**Calculated defect formation energy and maximum shift of a host atom of point defects in crystals that contain selenium**

The table below gives the defect formation energy and maximum shift of a host atom for 12 point defects in crystals that contain selenium. All values were obtained from PET-OMAD-S+D3(BJ) calculations carried out in UPET.

| crystal | crystal structure | defect | defect formation energy (eV) | max. shift of a host atom (Å) |
|---|---|---|---|---|
| WMoSeS3 | P3m1 | Mo-on-W antisite, cell of 24 atoms | -0.228 | 0.0 |
| W2Mo2TeSe7 | P3m1 | W vacancy (site 2 of 2), cell of 35 atoms | 4.448 | 0.1 |
| Sb2Te2Se | R-3m | Sb vacancy, +2% biaxial strain in the (0001) plane, cell of 34 atoms | 1.383 | 0.1 |
| ZnCdSeS | P3m1 | Cd interstitial, +1% biaxial strain in the (0001) plane, cell of 37 atoms | 2.011 | 0.2 |
| InSbTe2Se | – | Te-on-Se antisite, sheet, cell of 35 atoms | 0.420 | 0.2 |
| W4Te3Se5 | P3m1 | Se-on-W antisite (site 4 of 4), cell of 36 atoms | 3.262 | 0.2 |
| Zn2CdSe3 | P6_3mc | Zn vacancy (site 1 of 2), cell of 47 atoms | 2.793 | 0.3 |
| W2SeS3 | Pmn2_1 | W vacancy (next to 3 S and 3 Se), cell of 23 atoms | 5.429 | 0.4 |
| ZrSe2 | Pca2_1 | Zr vacancy, cell of 23 atoms | 1.975 | 0.6 |
| Zn3SeS2 | Cm | S vacancy (site 1 of 2), +1.2% biaxial strain in the (11-20) plane, cell of 23 atoms | 4.122 | 0.7 |
| Hf2Se3S | P3m1 | S interstitial, −2% biaxial strain in the (0001) plane, cell of 25 atoms | 1.118 | 1.0 |
| Sb2Se3 | R-3m | Se interstitial, cell of 36 atoms | 2.121 | 1.2 |

The defect formation energy ranges from -0.228 eV for the Mo-on-W antisite in WMoSeS3 to 5.429 eV for the W vacancy in W2SeS3. Across the crystals listed, the defect formation energy gives no reliable indication of the maximum shift of a host atom. Averaged over the 3 crystals that contain antimony, the defect formation energy is 1.308 eV, against 2.770 eV for the others. The defects were treated as neutral, and their energies are referenced to atoms exchanged with the pure elements.